The table lists maximum zone-centre phonon frequency without LO shift, mean nearest-neighbour distance and minimum optical phonon frequency for 12 crystals that contain selenium, calculated with WC in SIESTA 5.4.2.

| crystal | structure | max. phonon at Γ, no LO shift (cm⁻¹) | mean nearest-neighbour distance (Å) | min. optical phonon at Γ (cm⁻¹) |
|---|---|---|---|---|
| Zn3Be2Se2S3 | R3m | 581 | 2.274 | 47.42 |
| FeRuSe4 | P2/m | 309 | 2.381 | 133.17 |
| BaMoSe4 | I4_1/a | 358 | 2.484 | -31.32 |
| BaCuSeF | P4/nmm | 287 | 2.561 | 25.18 |
| Li2NbSe2 | P-4m2 | 410 | 2.572 | 70.22 |
| MgSe | wurtzite | 290 | 2.589 | 60.71 |
| Mg5Cd3Se8 | P222 | 328 | 2.589 | 43.61 |
| MgHg2TeSe2 | Immm | 226 | 2.828 | 35.31 |
| NaLiAu2Se2 | P4mm | 219 | 2.852 | -68.61 |
| NaAuSe | P4/nmm | 183 | 2.875 | -66.95 |
| Cd3Te2Se | I4/mmm | 136 | 2.887 | 17.52 |
| BaCa2PbSe | P4/mmm | 295 | 3.030 | -69.85 |

The table shows mean nearest-neighbour distance falling as maximum zone-centre phonon frequency without LO shift rises. Crystals with a higher maximum zone-centre phonon frequency without LO shift mostly have a smaller mean nearest-neighbour distance. Li2NbSe2 and FeRuSe4 go against this tendency. Li2NbSe2 has the higher maximum zone-centre phonon frequency without LO shift (410 cm⁻¹ against 309 cm⁻¹), yet its mean nearest-neighbour distance is larger: 2.572 Å against 2.381 Å. A further case runs against the trend. MgHg2TeSe2 has a maximum zone-centre phonon frequency without LO shift of 226 cm⁻¹ and a mean nearest-neighbour distance of 2.828 Å, while BaCa2PbSe has 295 cm⁻¹ and 3.030 Å, so BaCa2PbSe has the higher maximum zone-centre phonon frequency without LO shift of the two, yet its mean nearest-neighbour distance is larger. Mean nearest-neighbour distance is largest for BaCa2PbSe, at 3.030 Å, and smallest for Zn3Be2Se2S3, at 2.274 Å.

Phonon table: any negative frequency listed is an imaginary one and shows that this form of the structure is not stable.